**Results for films that contain germanium: electron affinity, band gap and surface energy**

The table lists electron affinity, band gap and surface energy for 10 films that contain germanium. All values were calculated with PBEsol in VASP.

```
crystal,crystal structure,film,electron affinity (eV),band gap (eV),surface energy (J/m²)
Si2GeSnC2(010),Cm,3.4 Å,3.75,1.299,0.939
Ge4SnTe4S(11-20),R3m,4.2 Å,3.95,0.670,0.273
SiGeO4(001),P2_1/c,4.7 Å,4.00,4.255,1.081
GeTe(001),rock salt,4.3 Å,4.01,0.344,0.270
ZnGeN2(100),Pna2_1,5.5 Å,4.13,1.603,1.587
Ge2PNO(010),Cc,9.3 Å,4.48,1.230,0.931
Ge2N2O(010),Cc,8.1 Å,4.79,1.792,1.493
Zn2GeSnAs4(100),I-4,5.7 Å,4.80,0.165,0.700
ZnGeO3(11-20),R-3,10.0 Å,5.47,1.859,1.278
InAgGe2O6(11-20),R-3,10.4 Å,5.69,1.221,0.475
```

The electron affinity does not follow the surface energy in any clear way. At 5.69 eV, the electron affinity of InAgGe2O6(11-20) is the largest here. The electron affinity of Si2GeSnC2(010), 3.75 eV, is the smallest.